# Table of density and volume per atom for crystals that contain scandium

Calculations with rMS-RPBEl, run in VASP, provide the density and volume per atom of the 11 crystals that contain scandium below. The formula gives the mean atomic mass directly. It is not an outcome of the calculations.

```
crystal              mean atomic mass (u)  density (g/cm³)  volume per atom (Å³)
Ca2ScRuO6 (Fm-3m)                    32.2             4.20                12.739
Sc2HfN3 (P-3m1)                      51.7             7.41                11.598
Sc2ZrN3 (P-3m1)                      37.2             5.23                11.804
Sr2ScRuO6 (Fm-3m)                    41.7             5.24                13.216
ScInCu2 (Heusler)                    71.7             7.30                16.318
Sc3AgAs2Se2 (P-4m2)                  68.8             3.97                28.750
Sc3InN (Pm-3m)                       52.7             4.83                18.116
Sc2C (Fd-3m)                         34.0             3.12                18.104
ScBN2 (P3m1)                         20.9             3.32                10.477
Ba2ScRuO6 (Fm-3m)                    51.7             6.18                13.879
Lu3ScSb4 (Pm-3m)                    132.1             7.98                27.486
```

As a rule, the volume per atom is larger where the mean atomic mass is higher, with some exceptions. Sc2HfN3 runs against this trend. Its mean atomic mass is higher than that of Sc2C (51.7 u against 34.0 u), yet its volume per atom is smaller (11.598 Å³ against 18.104 Å³). Sc3AgAs2Se2 shows the largest volume per atom in the table, at 28.750 Å³, while ScBN2 shows the smallest volume per atom, at 10.477 Å³. In the series Ca2ScRuO6 12.739 Å³, Sr2ScRuO6 13.216 Å³, Ba2ScRuO6 13.879 Å³, one element moves down its group of the periodic table, and the volume per atom rises at each step.